Table of density and mean nearest-neighbour distance for crystals that contain silicon

Listed below are the calculated density and mean nearest-neighbour distance of 14 crystals that contain silicon. The calculations were done with PBEsol in VASP 6.6.1. Unlike the other columns, the mean atomic mass does not come from the calculations but simply from the formula.

```
crystal	density (g/cm³)	mean atomic mass (u)	mean nearest-neighbour distance (Å)
NiMoSi2 (P4/mmm)	7.05	52.70	2.532
Ti5NiSi2B (Amm2)	5.00	40.56	2.377
Zr5SiSn3 (P6_3/mcm)	7.50	93.37	2.821
CoAgSiGe (Pmc2_1)	7.66	66.88	2.348
Ti3Co3SiGe2 (P-62m)	7.01	54.86	2.420
NaSi (rock salt)	1.76	25.54	2.889
Ti3V2Si3 (P6_3/mcm)	4.89	41.22	2.515
Co3PtRuSi10 (Imm2)	6.14	50.25	2.317
SiGeSn3C3 (P3m1)	6.12	61.61	2.034
LaOs3Si2 (P6/mmm)	12.75	127.63	2.587
Al8Si3C3 (Cm)	2.68	24.01	2.112
Pd6Pt2Si7Ge (Pm)	9.11	81.12	2.434
SiGe3 (P-6m2)	4.65	61.49	2.412
Si5Ge3Sn2 (R3m)	4.27	59.57	2.437
```

We find no clear connection between the mean nearest-neighbour distance and the mean atomic mass for these crystals. At the two ends of the range in mean nearest-neighbour distance are NaSi, with 2.889 Å, and SiGeSn3C3, with 2.034 Å.